Electron affinity and band gap of films that contain antimony

This table holds electron affinity and band gap for 16 films that contain antimony, all calculated in VASP 6.6.1 at the PBEsol level. The crystal structures used here had been relaxed with PBE.

```
crystal             crystal structure                    film  electron affinity (eV)  band gap (eV)
BSb(110)                            –  8 Å, Sb at the surface                     4.6            0.2
InAlSb2(11-20)                   P3m1                   6.8 Å                     4.5            0.5
In2SbP(11-20)                    P3m1                  17.8 Å                     4.4            0.2
Al2Ga2SbAs3(11-20)                R3m                  10.4 Å                     4.3            0.6
B2SbAs(11-20)                    P3m1                   3.6 Å                     4.3            0.9
In2BSb2P(11-20)                  P3m1                   8.4 Å                     4.3            0.3
In4SbAsP2(010)                     Cm                  10.9 Å                     4.2            0.7
GaAlSb2(11-20)                    R3m                  13.2 Å                     4.1            0.6
Ga2BiSb(110)                    I-42d                   8.9 Å                     4.1            0.3
AlIn4Sb3As2(11-20)                R3m                   9.0 Å                     4.0            0.7
Ga3SbAs2(11-20)                  P3m1                   8.4 Å                     4.0            0.8
GaIn2Sb2As(11-20)                P3m1                   9.0 Å                     4.0            0.7
InSb(11-20)                  wurtzite                   9.4 Å                     3.9            0.9
AlGaSbAs(11-20)                  P3m1                   4.2 Å                     3.8            1.6
Al4SbAsP2(010)                     Cm                   4.1 Å                     3.8            1.9
AlInSbAs(11-20)                   R3m                   4.4 Å                     3.8            1.5
```

A larger band gap generally goes with a smaller electron affinity, though not in every case. Compare B2SbAs(11-20) and GaAlSb2(11-20): band gap is 0.9 eV and 0.6 eV, electron affinity is 4.3 eV and 4.1 eV. So B2SbAs(11-20) has the larger band gap but the larger electron affinity. For the 9 crystals that contain arsenic, the mean band gap comes to 1.0 eV. The other crystals give 0.4 eV.